**Results for films that contain selenium: ionisation energy and band gap**

This memo covers 6 films that contain selenium. For each one the table gives ionisation energy and band gap, as calculated with revPBE+D3(BJ) in GPAW. All structures used here come from an earlier relaxation with PBEsol.

| crystal | crystal structure | film | ionisation energy (eV) | band gap (eV) |
|---|---|---|---|---|
| Bi2SeO2(101) | I4/mmm | 11.1 Å | 4.238 | 1.39 |
| Mg5Zn5Te4Se6(11-20) | – | 10 Å, Te at the surface | 5.649 | 2.40 |
| MgCdSe2(11-20) | R3m | 6.4 Å | 5.750 | 2.15 |
| Cd4Se3S(010) | Cm | 8.5 Å | 5.816 | 1.81 |
| MgZnSe2(11-20) | – | 10 Å, Se at the surface | 5.863 | 2.45 |
| HgCdSe2(11-20) | P3m1 | 8.7 Å | 5.512 | 1.23 |

In most cases a larger band gap goes along with a higher ionisation energy. Mg5Zn5Te4Se6(11-20) goes against this: its band gap is larger than that of Cd4Se3S(010) (2.40 eV against 1.81 eV), yet its ionisation energy is lower (5.649 eV against 5.816 eV). The 3 crystals that contain magnesium have a mean ionisation energy of 5.754 eV, against 5.189 eV for the rest.